The table lists Young's modulus, formation energy and transverse speed of sound for 12 crystals that contain phosphorus, all calculated at the SevenNet-0 level with SevenNet 0.13.0.

```
crystal,Young's modulus (GPa),formation energy (eV/atom),transverse speed of sound (km/s)
TaNbAsP (Imm2),162,-0.74,2.6
Al3GaIn2P5N (P31m),81,-0.41,2.9
Al3GaIn2P3N3 (Cm),78,-0.41,2.6
AlInAsP (P3m1),70,-0.37,2.5
Na6BiP (P-6m2),18,-0.32,1.5
Mg2Ge2AsP3 (C2),52,-0.32,2.4
Ga3BP4 (P-43m),96,-0.31,3.0
AlGa5Sb5P (Cm),47,-0.17,1.9
GaIn3Sb2P2 (R3m),43,-0.15,1.8
In4Sb2AsP (R3m),34,-0.14,1.5
Al4Bi2SbP (P3m1),43,-0.09,1.8
CuPTe2 (P-4m2),17,0.07,1.0
```

The transverse speed of sound ranges from 1.0 km/s for CuPTe2 to 3.0 km/s for Ga3BP4. The Young's modulus mostly follows the transverse speed of sound: the higher the one, the higher the other, with some exceptions. Compare Al3GaIn2P5N with TaNbAsP. The transverse speed of sound of Al3GaIn2P5N is 2.9 km/s, that of TaNbAsP 2.6 km/s, and yet the Young's modulus of Al3GaIn2P5N (81 GPa) is lower than that of TaNbAsP (162 GPa). The 4 crystals that contain antimony have a mean transverse speed of sound of 1.8 km/s. The others average 2.3 km/s. Whether each crystal can actually be made is not settled by these calculations. Some are only on paper.